# Ionisation energy, electron affinity and band gap for a set of films with (001) faces

Listed here are 15 films with (001) faces together with their ionisation energy, electron affinity and band gap. The calculations used LAK as implemented in VASP 6.6.1. The crystal structures were relaxed beforehand with PBEsol.

| crystal | crystal structure | film | ionisation energy (eV) | electron affinity (eV) | band gap (eV) |
|---|---|---|---|---|---|
| SiGeO4(001) | P2_1/c | 4.7 Å | 8.8 | 3.4 | 5.3 |
| CdSnO3(001) | C2/m | 7.0 Å | 8.0 | 6.3 | 1.8 |
| HfO2(001) | P2_1/c | 7.8 Å | 7.6 | 2.9 | 4.7 |
| LiCl(001) | rock salt | 12.8 Å | 7.5 | 0.7 | 6.8 |
| Sr3Zn2S5(001) | – | 15 Å, Zn at the surface | 6.8 | 6.0 | 0.8 |
| ZrO2(001) | P4_2/mnm | 6.5 Å | 6.8 | 2.3 | 4.5 |
| LiI(001) | rock salt | 14.8 Å | 6.3 | 1.1 | 5.2 |
| SnS2(001) | Fd-3m | 10.3 Å | 6.3 | 4.9 | 1.4 |
| SnF2(001) | P4_12_12 | 10.2 Å | 5.6 | 2.5 | 3.1 |
| AgP2(001) | P2_1/c | 14.2 Å | 5.4 | 5.0 | 0.4 |
| BaSeS3(001) | P2_1/m | 13.6 Å | 5.3 | 3.7 | 1.6 |
| SrCO3(001) | Pnma | 16.8 Å | 4.8 | 0.4 | 4.4 |
| PbTe(001) | rock salt | 9.7 Å | 4.5 | 3.5 | 1.0 |
| ScAlN2(001) | I4_1/amd | 8.4 Å | 4.0 | 2.0 | 2.0 |
| ScInN2(001) | I4_1/amd | 9.1 Å | 3.9 | 3.2 | 0.7 |

On the whole, band gap runs against electron affinity: where the electron affinity is larger, the band gap tends to be smaller. The trend does not hold for SiGeO4(001) and ScAlN2(001). Although the electron affinity of SiGeO4(001) is larger (3.4 eV versus 2.0 eV), its band gap is larger (5.3 eV versus 2.0 eV). CdSnO3(001) and ScInN2(001) are another exception. CdSnO3(001) has the larger electron affinity (6.3 eV against 3.2 eV), yet its band gap is larger, at 1.8 eV compared with 0.7 eV. The largest electron affinity in the table belongs to CdSnO3(001), at 6.3 eV, and the smallest to SrCO3(001), at 0.4 eV.